For 18 crystals that contain hafnium, the density, transverse speed of sound and volume per atom given here were computed at the SevenNet-l3i5 level using SevenNet.

| crystal | density (g/cm³) | transverse speed of sound (km/s) | volume per atom (Å³) |
|---|---|---|---|
| HfV2C3 (P-3m1) | 8.6 | 4.296 | 10.1 |
| HfSiGe2O8 (Pmmm) | 6.5 | 4.227 | 10.2 |
| HfGe2SnO8 (P2) | 7.2 | 3.496 | 11.0 |
| HfTiCN (P4/mmm) | 9.3 | 4.202 | 11.2 |
| ZrHfSiGeO8 (I-4m2) | 6.0 | 3.819 | 11.6 |
| Hf2GeSnO8 (P2) | 8.0 | 2.979 | 11.6 |
| Zr3Hf2CN4 (R-3m) | 9.5 | 3.694 | 12.2 |
| HfMnO3 (R-3) | 7.5 | 2.597 | 12.5 |
| ZrHfGe2O8 (Cm) | 5.7 | 3.004 | 13.1 |
| Hf3Al2W3C4 (P3m1) | 11.7 | 1.927 | 14.0 |
| HfSnO4 (C2/m) | 7.0 | 2.520 | 14.2 |
| BaSr2Hf3O9 (P4/mmm) | 7.6 | 3.560 | 14.4 |
| BaHf2PbO6 (Pmm2) | 9.0 | 2.912 | 14.7 |
| HfNbAlC (P3m1) | 8.2 | 2.900 | 15.7 |
| HfRuSi2 (Pmma) | 8.8 | 2.524 | 15.8 |
| Hf2NiPtSi4 (Pm) | 9.2 | 1.954 | 16.3 |
| Ba3HfO5 (I4/mcm) | 6.4 | 2.129 | 19.5 |
| HfSn3Se2S6 (C2) | 4.9 | 1.927 | 25.1 |

A higher transverse speed of sound usually goes with a smaller volume per atom in this table. The trend does not hold for HfRuSi2 and Hf3Al2W3C4. Although the transverse speed of sound of HfRuSi2 is higher (2.524 km/s compared with 1.927 km/s), its volume per atom of 15.8 Å³ is larger than the 14.0 Å³ of Hf3Al2W3C4. Although their transverse speeds of sound are almost equal, at 1.954 km/s and 1.927 km/s, Hf2NiPtSi4 and HfSn3Se2S6 differ markedly in volume per atom: 16.3 Å³ against 25.1 Å³.

It should be kept in mind that these calculations do not establish whether each crystal can be made. Some of the crystals exist only on paper.